This table holds calculated lattice parameter a and density for 6 crystals of space group P4mm that contain silver. I ran the calculations in LAMMPS at the EAM level. The mean atomic mass in the table is not a calculated result. It follows from the formula.

| crystal | a (Å) | density (g/cm³) | mean atomic mass (u) |
|---|---|---|---|
| Ti7Al4Ag3 | 2.87 | 5.186 | 54.76 |
| Al2CuAg | 2.84 | 5.984 | 56.34 |
| Fe2Co3Ag3 | 3.93 | 9.261 | 76.51 |
| CoCu2Ag3 | 2.83 | 9.658 | 84.94 |
| CoAg | 2.75 | 9.720 | 83.40 |
| Fe2Ag3Pd3 | 3.90 | 10.477 | 94.32 |

No crystal here has a lattice parameter a above that of Fe2Co3Ag3 (3.93 Å) or below that of CoAg (2.75 Å). There is no clear tendency linking the lattice parameter a with the density among these crystals. With a lattice parameter a of 2.87 Å for Ti7Al4Ag3 and 2.83 Å for CoCu2Ag3, the two are close in lattice parameter a. Their density, however, is 5.186 g/cm³ and 9.658 g/cm³.